# Bulk moduli of crystals of the CsCl type

Values of bulk moduli for 7 crystals of the CsCl type follow. They were calculated with PBE in the unnamed plane-wave code. The formula alone gives the mean atomic mass. It is not a calculated result.

| crystal | mean atomic mass (u) | bulk modulus (GPa) |
|---|---|---|
| RbAu | 141.22 | 12 |
| PdIn | 110.62 | 109 |
| AuZn | 131.18 | 117 |
| AlPd | 66.70 | 155 |
| CoGa | 64.33 | 177 |
| TiCo | 53.40 | 179 |
| RuAl | 64.03 | 203 |

Where the bulk modulus is higher, the mean atomic mass is mostly lower. The trend does not hold for AuZn and PdIn. AuZn has the higher bulk modulus, 117 GPa against 109 GPa, but its mean atomic mass is higher, 131.18 u against 110.62 u. Of all entries, RuAl has the highest bulk modulus and RbAu the lowest bulk modulus, at 203 GPa and 12 GPa.